For 9 crystals of space group I4/mmm, the volume per atom, Fermi velocity and density of states near the Fermi level given below were calculated at the LDA level using Quantum ESPRESSO 7.5.

```
crystal  volume per atom (Å³)  mean Fermi velocity (×10⁵ m/s)  DOS within 0.2 eV of the Fermi level (states/eV per atom)
VNi3                   10.434                           2.851                                                       0.63
NbPd3                  14.642                           4.667                                                       0.46
TiGe3                  16.047                           4.660                                                       0.60
Au                     16.676                          13.872                                                       0.28
TaNi3                  11.566                           4.569                                                       0.36
Pt2Si                  14.974                          10.633                                                       0.25
HfH2                    8.304                           5.136                                                       0.16
TaW2                   15.896                           8.629                                                       0.36
NbNi3                  11.570                           4.184                                                       0.40
```

In terms of density of states near the Fermi level, VNi3 (0.63 states/eV per atom) and HfH2 (0.16 states/eV per atom) mark the two ends of the range. As a rule, though not without exception, the crystals with a higher Fermi velocity show a lower density of states near the Fermi level.

NbPd3 and TaNi3 run against this tendency. The Fermi velocity of NbPd3 is higher (4.667 ×10⁵ m/s against 4.569 ×10⁵ m/s), yet its density of states near the Fermi level is higher (0.46 states/eV per atom against 0.36 states/eV per atom). The comparison of TiGe3 with NbNi3 yields a further exception. Of the two, TiGe3 has the higher Fermi velocity, 4.660 ×10⁵ m/s as opposed to 4.184 ×10⁵ m/s. Its density of states near the Fermi level, however, is higher: 0.60 states/eV per atom for TiGe3 against 0.40 states/eV per atom for NbNi3. The group series VNi3 0.63 states/eV per atom, NbNi3 0.40 states/eV per atom, TaNi3 0.36 states/eV per atom shows a steady decrease in density of states near the Fermi level from each member to the next.